We calculated the minimum direct gaps of 16 crystals that contain germanium using PBE as implemented in GPAW 26.7.0. The table below collects the values. Before these calculations, the crystal structures had been relaxed with rev-vdW-DF2. The mean atomic mass in the table was not a result of the calculations. It followed directly from the chemical formula.

| crystal | structure | mean atomic mass (u) | minimum direct gap (eV) |
|---|---|---|---|
| MgGeO2 | Cmc2_1 | 32.23 | 2.38 |
| Y2Ge2O5 | P-3m1 | 44.79 | 0.90 |
| Ge3SnCl8 | P-6m2 | 51.68 | 2.28 |
| GeS | Cmcm | 52.34 | 0.90 |
| ScGe2SbS5 | P3m1 | 52.48 | 0.83 |
| GeSnO2 | Pma2 | 55.83 | 2.20 |
| GeSnS2 | P4mm | 63.86 | 0.54 |
| GeSnS2 | Pmc2_1 | 63.86 | 1.18 |
| Ge2PBr | Pmn2_1 | 64.03 | 1.16 |
| Ge8TeSe4S3 | Pm | 70.04 | 0.71 |
| GeSnSeS | Pm | 75.59 | 1.03 |
| GeSe | R3m | 75.80 | 0.44 |
| ZrGeTe4 | Cmc2_1 | 112.38 | 0.26 |
| HfGeTe4 | Cmc2_1 | 126.92 | 0.26 |
| GeBi2Sb2Te7 | P-3m1 | 135.61 | 0.26 |
| GeBi4Te7 | P-3m1 | 150.15 | 0.39 |

Ge3SnCl8 and ScGe2SbS5 had nearly the same mean atomic mass, 51.68 u and 52.48 u, but clearly different minimum direct gaps: 2.28 eV and 0.83 eV. Broadly, the crystals with the higher mean atomic masses were those with the smaller minimum direct gaps. One exception was GeSnO2 compared with Y2Ge2O5. Its mean atomic mass was higher, at 55.83 u versus 44.79 u, but its minimum direct gap, at 2.20 eV, was larger than the 0.90 eV of Y2Ge2O5. Among the 3 crystals that contain oxygen, the minimum direct gap averaged 1.83 eV, against 0.79 eV among the rest.